### Table of shear modulus, elastic constant C11, transverse speed of sound and elastic constant C13 for crystals of space group P-6m2

Calculations with PET-OMat-S in UPET 0.3.1 give the shear modulus, elastic constant C11, transverse speed of sound and elastic constant C13 of the 9 crystals of space group P-6m2 listed below.

| crystal | shear modulus (GPa) | C11 (GPa) | transverse speed of sound (km/s) | C13 (GPa) |
|---|---|---|---|---|
| SrCdGe | 22.04 | 91.45 | 2.034 | 23.3 |
| Ca3Te2Se | 22.28 | 66.12 | 2.342 | 20.9 |
| Ni2CuRu | 79.18 | 309.79 | 2.843 | 130.3 |
| Cr2AsP | 53.39 | 79.24 | 3.034 | 61.7 |
| ZrNi6Si4 | 77.90 | 273.41 | 3.377 | 135.6 |
| TiTaN2 | 148.22 | 561.46 | 3.761 | 152.4 |
| NbCrAlC | 102.50 | 283.15 | 4.199 | 99.5 |
| Ta2Nb2VN5 | 211.44 | 605.62 | 4.490 | 146.5 |
| TaVN2 | 224.00 | 617.66 | 4.519 | 139.6 |

- The shear modulus ranges from 22.04 GPa for SrCdGe to 224.00 GPa for TaVN2.
- In general, the shear modulus is higher where the elastic constant C11 is higher, though not in every case.
- The tendency does not hold for SrCdGe and Ca3Te2Se. The elastic constant C11 of SrCdGe is higher (91.45 GPa against 66.12 GPa), but its shear modulus is lower (22.04 GPa against 22.28 GPa).
- Averaged over the 3 crystals that contain nitrogen, the shear modulus is 194.55 GPa. For the remaining crystals it is 59.55 GPa.